Calculated formation energy, density and volume per atom of crystals of space group P3m1

We ran PBEsol calculations in VASP for 7 crystals of space group P3m1. The table shows the resulting formation energy, density and volume per atom.

| crystal | formation energy (eV/atom) | density (g/cm³) | volume per atom (Å³) |
|---|---|---|---|
| Ga5In3N8 | -0.33 | 6.492 | 12.87 |
| Ga3SbAsP | -0.22 | 5.106 | 23.68 |
| AlTlPt4P3I3 | -0.29 | 9.587 | 21.44 |
| Al5BAs6 | -0.24 | 3.847 | 21.41 |
| Al2GaSb2As | -0.15 | 4.507 | 27.15 |
| Cu2ICl | -0.31 | 5.343 | 22.49 |
| TiNbMo2N4 | -1.05 | 8.125 | 9.93 |

The largest volume per atom is found for Al2GaSb2As (27.15 Å³), the smallest volume per atom for TiNbMo2N4 (9.93 Å³). Crystals with a higher formation energy mostly have a larger volume per atom as well. Al5BAs6 and Cu2ICl break the trend. With -0.24 eV/atom, the formation energy of Al5BAs6 is higher than the -0.31 eV/atom of Cu2ICl. The volume per atom of Al5BAs6 is smaller, though: 21.41 Å³ against 22.49 Å³.